# The Fermi velocity and density of states near the Fermi level of crystals of three elements

This table gives calculated values of the Fermi velocity and density of states near the Fermi level for 14 crystals of three elements, with every calculation done in Quantum ESPRESSO at the LDA level. All calculations were done on structures that had previously been relaxed with PBEsol.

```
crystal  structure  mean Fermi velocity (×10⁵ m/s)  DOS within 0.2 eV of the Fermi level (states/eV per atom)
SrMg2Tl     P4/mmm                           6.302                                                       0.55
TaNbW2        P2/m                           6.100                                                       0.66
Zn2PF         R-3m                           5.564                                                       0.19
Mn2CoGe      F-43m                           1.279                                                       0.85
TiTaC2        R-3m                           6.749                                                       0.30
FePdPt2     P4/mmm                           2.823                                                       1.24
MnBe2Co    Heusler                           4.516                                                       0.41
Al2CoIr    Heusler                           3.643                                                       0.40
MnCoSn2    Heusler                           2.083                                                       1.57
CrBe2Co    Heusler                           3.138                                                       0.98
HfTeO         P3m1                           3.315                                                       0.35
CoIrMo2       P3m1                           3.503                                                       0.98
Au2PdSn    Heusler                           6.914                                                       0.50
FeNi2Sb    Heusler                           2.386                                                       1.23
```

The two ends of the range of density of states near the Fermi level are MnCoSn2, with the highest density of states near the Fermi level of 1.57 states/eV per atom, and Zn2PF, with the lowest density of states near the Fermi level of 0.19 states/eV per atom. Crystals with a higher Fermi velocity tend to have a lower density of states near the Fermi level, although this is a general tendency and not a strict rule. TaNbW2 does not follow this trend, however: its Fermi velocity is higher than that of HfTeO (6.100 ×10⁵ m/s against 3.315 ×10⁵ m/s), yet its density of states near the Fermi level, 0.66 states/eV per atom, is higher than the 0.35 states/eV per atom of HfTeO.